Computed Young's modulus, elastic constant C11 and elastic constant C13 for a set of crystals that contain silver

Calculated values of Young's modulus, elastic constant C11 and elastic constant C13 are given for 17 crystals that contain silver. All calculations were carried out in LAMMPS 22 Jul 2025 at the EAM level.

```
crystal           Young's modulus (GPa)  C11 (GPa)  C13 (GPa)
Zr4CoAg (I422)                    41.92      124.7       95.0
Ag6AuPd (P4/mmm)                  96.46      137.8       99.9
CoCu2Ag (I4/mmm)                  77.03      138.4      115.1
Ag4Mo (I4/m)                      89.05      139.3       91.3
Cu5Ag (P4/mmm)                    78.79      139.9      113.8
TiAg3 (P6_3/mmc)                  87.97      155.6       72.7
Cu2AgPt (I-4m2)                  114.96      158.3      126.6
NiAg9 (P-6m2)                     87.62      159.8       71.4
AlCu7Ag8 (P3m1)                   87.93      161.0       76.9
Al2Cu3Ag (P3m1)                   83.10      163.6       79.1
CoCu2Ag (P3m1)                    92.47      170.1       92.3
NiAg (P4/mmm)                    102.49      188.4      115.0
CoCuAg (P3m1)                    105.71      199.2       93.6
AlCoAg2 (R-3m)                   120.42      206.2       92.5
CoAg (P4/nmm)                    123.94      209.4      121.9
Co3Ag (P-6m2)                    138.80      224.0      105.1
Co2Ag3 (R-3m)                    132.38      224.2       95.5
```

For most crystals in the table, a higher Young's modulus is accompanied by a higher elastic constant C11. Against this tendency, the elastic constant C11 of Ag6AuPd (137.8 GPa) is lower than that of Al2Cu3Ag (163.6 GPa), even though the Young's modulus of Ag6AuPd (96.46 GPa) is higher than that of Al2Cu3Ag (83.10 GPa). Of all entries, Co3Ag has the highest Young's modulus, at 138.80 GPa, and Zr4CoAg the lowest, at 41.92 GPa.